The table gives calculated values of the Fermi velocity and mean nearest-neighbour distance for 7 crystals of three elements. The calculations were done in VASP with MS2.

```
crystal            mean Fermi velocity (×10⁵ m/s)  mean nearest-neighbour distance (Å)
TaNbW2 (P4/mmm)                             7.018                               2.7781
ScPt2Sn (Heusler)                           6.676                               2.8287
Ta2RuRe (Heusler)                           4.711                               2.7312
ZrHfN2 (P4/mmm)                            10.508                               2.2660
ZrCu2Hg (Heusler)                           5.815                               2.7296
LiIn2Ir (Heusler)                           9.072                               2.7866
NbRu2Mo (P4/mmm)                            4.641                               2.7002
```

ZrHfN2 has the highest Fermi velocity in the table (10.508 ×10⁵ m/s), while the lowest Fermi velocity belongs to NbRu2Mo (4.641 ×10⁵ m/s). In this table, there is no clear relation between the mean nearest-neighbour distance and the Fermi velocity.